Computed distance to the site's neighbours and change in volume per atom for nitrogen-doped crystals

In this table, 11 nitrogen-doped crystals appear with their distance to the site's neighbours and change in volume per atom. None of the numbers were measured. All were calculated with LDA in CP2K 2026.2.

```
crystal	crystal structure	defect	mean distance to neighbours (Å)	change in volume (%)
Si4SnC5	R3m	N-doped, cell of 40 atoms	1.9405	-0.38
Ge	P6_3/mmc	N-doped, cell of 48 atoms	2.0885	-2.18
Mo2TeSeS2	P3m1	N-doped, cell of 36 atoms	1.9774	-0.99
ScB2	P6/mmm	N-doped, cell of 24 atoms	1.7750	-2.12
GeO2	Pbcn	N-doped, cell of 24 atoms	1.8888	0.85
SnTe	rock salt	N-doped, cell of 32 atoms	2.9558	-1.31
AlIn3As2P2	Pmm2	N-doped, cell of 32 atoms	2.2061	-2.91
Si7Ge	Pm	N-doped, cell of 32 atoms	1.9639	-4.50
GeSiC2	P-6m2	N-doped, cell of 36 atoms	1.7971	-1.74
Sn3Te2Se	P-3m1	N-doped, cell of 24 atoms	2.8318	-1.52
Sc2C	CdI2 type	N-doped, cell of 27 atoms	2.2085	-1.28
```

Between distance to the site's neighbours and change in volume per atom there is no evident trend across the listed crystals. Similar distance to the site's neighbours (1.9405 Å for N-doped Si4SnC5, 1.9639 Å for N-doped Si7Ge) goes here with a clearly different change in volume per atom (-0.38 % and -4.50 %). The largest change in volume per atom in the table belongs to N-doped GeO2, at 0.85 %, and the smallest to N-doped Si7Ge, at -4.50 %.